Crystals that contain strontium: band gap, mean nearest-neighbour distance and formation energy

Table lists 10 crystals that contain strontium with band gap, mean nearest-neighbour distance and formation energy, calculated with r2SCAN+SOC in the unnamed plane-wave code. Mean atomic mass: taken from the formula, not computed.

```
crystal	structure	band gap (eV)	mean atomic mass (u)	mean nearest-neighbour distance (Å)	formation energy (eV/atom)
Sr3BiAs	Pm-3m	0.0	109.35	3.17	-1.068
SrGa3Pt	I4mm	0.0	98.37	2.66	-0.729
SrRh2	cubic Laves	0.0	97.81	2.88	-0.276
Sr4Sn2BiSbP4	I4mm	0.0	86.88	2.68	-0.839
SrWS4	I4_1/a	1.4	66.62	2.35	-1.170
SrAlGe	P-6m2	0.0	62.41	2.80	-0.561
Ba2Na3SrP3	Amm2	1.5	58.24	3.07	-0.982
BaNa3Sr2P3	Amm2	1.6	52.72	3.02	-0.984
NaSrP	P-62m	1.8	47.19	3.01	-0.991
SrGeF6	Fm-3m	7.3	34.28	1.87	-3.298
```

SrRh2 has the highest formation energy in the table, -0.276 eV/atom. SrGeF6 has the lowest, -3.298 eV/atom. Crystals with a higher formation energy mostly have a smaller band gap. Counterexample: formation energy of Ba2Na3SrP3 is higher than that of Sr3BiAs (-0.982 eV/atom, -1.068 eV/atom), yet the band gap of Ba2Na3SrP3 is larger (1.5 eV, 0.0 eV). Another exception: the formation energy of BaNa3Sr2P3 is higher than that of SrWS4 (-0.984 eV/atom vs. -1.170 eV/atom), yet the band gap of BaNa3Sr2P3 is larger (1.6 eV vs. 1.4 eV). The results do not establish that all these crystals can be prepared. Several may exist only on paper.